**Calculated maximum atomic spin moment and volume per atom of crystals of space group P2**

Below are calculated values of the maximum atomic spin moment and volume per atom for 8 crystals of space group P2. The method is PBEsol, and the program is VASP.

\begin{tabular}{lrr}
\hline
crystal & max. spin moment of an atom (μB) & volume per atom (Å³) \\
\hline
ZrHfCoNi3Si4 & 0.5 & 13.26 \\
LaTiTaNbO8 & 0.6 & 12.41 \\
HfTi2WO8 & 0.7 & 12.32 \\
HfTiV2O8 & 1.0 & 11.59 \\
HfV2MoO8 & 1.4 & 11.91 \\
HfTiVWO8 & 1.8 & 12.22 \\
Li2MnFeO4 & 3.6 & 8.66 \\
MnCoW2O8 & 4.1 & 10.81 \\
\hline
\end{tabular}

Most crystals with a larger volume per atom have a smaller maximum atomic spin moment. The rule is not strict. Compare HfTiVWO8 with HfTiV2O8. The volume per atom is larger for HfTiVWO8 (12.22 Å³) than for HfTiV2O8 (11.59 Å³). Still, the maximum atomic spin moment of HfTiVWO8 is larger, at 1.8 μB against 1.0 μB. The volume per atom averages 12.26 Å³ over the 5 crystals that contain hafnium. Over the rest it averages 10.63 Å³. The volume per atom of ZrHfCoNi3Si4 is 13.26 Å³, the largest in the table. The volume per atom of Li2MnFeO4 is 8.66 Å³, the smallest.